This table covers 9 crystals of four elements. It shows density, minimum optical phonon frequency and maximum zone-centre phonon frequency without LO shift. These were computed with SevenNet-0, using SevenNet.

```
crystal,structure,density (g/cm³),min. optical phonon at Γ (cm⁻¹),"max. phonon at Γ, no LO shift (cm⁻¹)"
LuAlBi2O6,P4/mmm,9.13,-251.17,825
ZrHfCd2O6,P4/mmm,6.98,-294.81,818
YScGa6N8,C2/m,6.40,-174.62,671
Lu2YAlO6,R-3,7.38,114.81,629
Cr2GaAuO4,C2/m,7.53,-44.76,578
LuMnAg2O4,C2/m,7.33,-192.23,565
AlCu2BS4,I-4,3.72,81.63,550
Li2Ga2TeSe3,C2,4.19,51.15,298
SrMnAgAs2,I-4m2,5.82,48.63,164
```

There is a tendency here. A higher maximum zone-centre phonon frequency without LO shift mostly means a higher density. The tendency does not hold for ZrHfCd2O6 and Cr2GaAuO4. The maximum zone-centre phonon frequency without LO shift is 818 cm⁻¹ for ZrHfCd2O6 and 578 cm⁻¹ for Cr2GaAuO4. The density is 6.98 g/cm³ for ZrHfCd2O6 and 7.53 g/cm³ for Cr2GaAuO4, so lower for ZrHfCd2O6. Split the table in two. The 5 crystals that contain oxygen have a mean density of 7.67 g/cm³. The rest have a mean of 5.03 g/cm³. LuAlBi2O6 has the highest density, at 9.13 g/cm³. AlCu2BS4 has the lowest, at 3.72 g/cm³. A negative frequency in this table is not a real negative value. It stands for an imaginary frequency. So the structure, in this form, is not stable.